## Band gap on the k-point mesh, formation energy and maximum atomic spin moment of crystals that contain cobalt

For 9 crystals that contain cobalt, the table gives band gap on the k-point mesh, formation energy and maximum atomic spin moment as calculated with PBE+U in VASP. Zero stands for any gap under 0.1 eV.

```
crystal     structure  gap on the k-point mesh (eV)  formation energy (eV/atom)  max. spin moment of an atom (μB)
TiMnCo2O6          R3                          1.27                       −2.13                              3.22
Nb4Co3O13         R3m                          2.36                       −2.37                              2.67
Na4CoO3            Cc                          1.46                       −1.49                              2.57
K2Zn4Co2O7       Pnnm                          0.82                       −1.60                              2.63
Li2CoC2O6        Fdd2                          3.13                       −1.98                              2.72
TiZnCoO4       P4_122                          1.76                       −2.40                              2.70
Mn2CoReO6         P-1                          0.00                       −1.85                              4.60
Eu2Co12Ni5       R-3m                          0.00                        0.06                              6.71
Co2Ru2O7        Fd-3m                          0.00                       −1.28                              2.68
```

The highest formation energy in the table belongs to Eu2Co12Ni5, 0.06 eV/atom, the lowest to TiZnCoO4, −2.40 eV/atom. A larger band gap on the k-point mesh tends to go with a lower formation energy. Against this tendency, Na4CoO3 has a larger band gap on the k-point mesh than Mn2CoReO6 (1.46 eV against 0.00 eV) and yet a higher formation energy (−1.49 eV/atom against −1.85 eV/atom).